## Comparing crystals of space group Fm-3m by transverse speed of sound, volume per atom, Poisson's ratio and bulk modulus

Here the calculated transverse speed of sound, volume per atom, Poisson's ratio and bulk modulus are shown for 18 crystals of space group Fm-3m. The values come from EAM calculations carried out in LAMMPS.

| crystal | transverse speed of sound (km/s) | volume per atom (Å³) | Poisson's ratio | bulk modulus (GPa) |
|---|---|---|---|---|
| NiAu7 | 1.4 | 16.3 | 0.407 | 169 |
| FeAu7 | 1.5 | 16.2 | 0.398 | 178 |
| Cu7Au | 1.6 | 12.5 | 0.388 | 110 |
| Ta3Fe | 1.7 | 15.8 | 0.381 | 173 |
| CuPt7 | 1.9 | 14.5 | 0.379 | 280 |
| Fe7Cu | 1.9 | 11.9 | 0.376 | 109 |
| Al7Ag | 2.7 | 16.6 | 0.363 | 88 |
| AlAg7 | 1.8 | 17.0 | 0.361 | 99 |
| TaFe3 | 2.4 | 12.1 | 0.353 | 219 |
| Ta3Mo | 2.2 | 17.3 | 0.333 | 204 |
| FeNi6Pt | 2.5 | 11.1 | 0.333 | 195 |
| Ta3W | 2.2 | 17.3 | 0.332 | 218 |
| CoNi6Pt | 2.6 | 11.1 | 0.330 | 198 |
| Ni7Au | 2.5 | 11.6 | 0.319 | 168 |
| TaMo3 | 3.0 | 16.1 | 0.315 | 257 |
| AgMo3 | 3.0 | 16.4 | 0.312 | 210 |
| Mg7Ti | 3.1 | 21.7 | 0.311 | 47 |
| TaW3 | 2.6 | 16.3 | 0.298 | 278 |

As a general tendency, the Poisson's ratio and the transverse speed of sound move in opposite directions: crystals whose Poisson's ratio is higher usually have a lower transverse speed of sound. Ta3W and Al7Ag are one counterexample. The Poisson's ratio of Al7Ag (0.363) is higher than that of Ta3W (0.332), but the transverse speed of sound of Al7Ag (2.7 km/s) is higher than that of Ta3W (2.2 km/s).